# On the band gaps of crystals of space group C2

Using ABINIT 10.8.3 with PBEsol, the band gaps were computed for 8 crystals of space group C2. The table below summarises the results. These calculations were based on structures that had earlier been relaxed with PBE. The column of mean atomic mass followed from the formula alone and was not part of the calculated results.

\begin{tabular}{lrr}
\hline
crystal & mean atomic mass (u) & band gap (eV) \\
\hline
YScSi2O7 & 27.5 & 4.58 \\
TiSi2O6 & 22.2 & 4.13 \\
Li4SiCO6 & 13.7 & 3.58 \\
Ti2SiO6 & 24.4 & 3.55 \\
Au2BiAsO8 & 67.2 & 1.04 \\
Ag4SiCO6 & 47.3 & 0.63 \\
In4SeS5 & 69.9 & 0.00 \\
ZrWS4 & 67.2 & 0.00 \\
\hline
\end{tabular}

- Averaged over the 5 crystals that contain silicon, the band gap was 3.29 eV, and over the remaining ones 0.35 eV.
- Crystals with a higher mean atomic mass tended to have a smaller band gap.
- Compared with Li4SiCO6, YScSi2O7 had a higher mean atomic mass, 27.5 u against 13.7 u, and yet a larger band gap, 4.58 eV against 3.58 eV, contrary to the tendency.

It should be kept in mind that calculations of this kind did not establish that each crystal could be prepared, and some existed only in theory.